For 13 crystals that contain carbon, the Drude plasma energy, product of resistivity and mean free path and density of states near the Fermi level were calculated with PBEsol using VASP 6.6.1 and are given below.

```json
[
  {"crystal": "Ta2RuCN2 (Pm)", "Drude plasma energy (eV)": 2.9, "resistivity × mean free path (×10⁻¹⁶ Ω m²)": 16.988, "DOS within 0.2 eV of the Fermi level (states/eV per atom)": 0.497},
  {"crystal": "Zr2C (CdI2 type)", "Drude plasma energy (eV)": 3.2, "resistivity × mean free path (×10⁻¹⁶ Ω m²)": 18.172, "DOS within 0.2 eV of the Fermi level (states/eV per atom)": 0.694},
  {"crystal": "HfV2C3 (P-3m1)", "Drude plasma energy (eV)": 3.8, "resistivity × mean free path (×10⁻¹⁶ Ω m²)": 14.510, "DOS within 0.2 eV of the Fermi level (states/eV per atom)": 0.385},
  {"crystal": "Nb2C (Pnnm)", "Drude plasma energy (eV)": 4.1, "resistivity × mean free path (×10⁻¹⁶ Ω m²)": 13.400, "DOS within 0.2 eV of the Fermi level (states/eV per atom)": 0.459},
  {"crystal": "Ti2VC2N (P-3m1)", "Drude plasma energy (eV)": 4.3, "resistivity × mean free path (×10⁻¹⁶ Ω m²)": 13.583, "DOS within 0.2 eV of the Fermi level (states/eV per atom)": 0.302},
  {"crystal": "Nb3C2 (P-3m1)", "Drude plasma energy (eV)": 4.3, "resistivity × mean free path (×10⁻¹⁶ Ω m²)": 11.428, "DOS within 0.2 eV of the Fermi level (states/eV per atom)": 0.556},
  {"crystal": "TiWC2 (Pmm2)", "Drude plasma energy (eV)": 4.4, "resistivity × mean free path (×10⁻¹⁶ Ω m²)": 8.549, "DOS within 0.2 eV of the Fermi level (states/eV per atom)": 0.839},
  {"crystal": "TiTaC2 (P-4m2)", "Drude plasma energy (eV)": 4.7, "resistivity × mean free path (×10⁻¹⁶ Ω m²)": 12.755, "DOS within 0.2 eV of the Fermi level (states/eV per atom)": 0.355},
  {"crystal": "TaNbMoC3 (Imm2)", "Drude plasma energy (eV)": 5.8, "resistivity × mean free path (×10⁻¹⁶ Ω m²)": 9.525, "DOS within 0.2 eV of the Fermi level (states/eV per atom)": 0.410},
  {"crystal": "Ti3CN2 (I4/mmm)", "Drude plasma energy (eV)": 6.3, "resistivity × mean free path (×10⁻¹⁶ Ω m²)": 8.299, "DOS within 0.2 eV of the Fermi level (states/eV per atom)": 0.345},
  {"crystal": "Ti2NbCN2 (I4/mmm)", "Drude plasma energy (eV)": 6.5, "resistivity × mean free path (×10⁻¹⁶ Ω m²)": 8.263, "DOS within 0.2 eV of the Fermi level (states/eV per atom)": 0.345},
  {"crystal": "HfTaCN (R3m)", "Drude plasma energy (eV)": 7.0, "resistivity × mean free path (×10⁻¹⁶ Ω m²)": 8.830, "DOS within 0.2 eV of the Fermi level (states/eV per atom)": 0.289},
  {"crystal": "Hf3CN2 (Immm)", "Drude plasma energy (eV)": 7.3, "resistivity × mean free path (×10⁻¹⁶ Ω m²)": 8.999, "DOS within 0.2 eV of the Fermi level (states/eV per atom)": 0.254}
]
```

With 0.839 states/eV per atom, TiWC2 shows the highest density of states near the Fermi level. Hf3CN2 shows the lowest, with 0.254 states/eV per atom. A higher density of states near the Fermi level mostly goes with a lower Drude plasma energy.

Compared with HfV2C3, TiWC2 has a higher density of states near the Fermi level, 0.839 states/eV per atom against 0.385 states/eV per atom, and nevertheless a higher Drude plasma energy, 4.4 eV against 3.8 eV. Likewise, TaNbMoC3 combines a higher density of states near the Fermi level than Ti2VC2N (0.410 states/eV per atom vs. 0.302 states/eV per atom) with a higher Drude plasma energy (5.8 eV vs. 4.3 eV). The 6 crystals that contain nitrogen have a mean density of states near the Fermi level of 0.339 states/eV per atom, the others one of 0.528 states/eV per atom.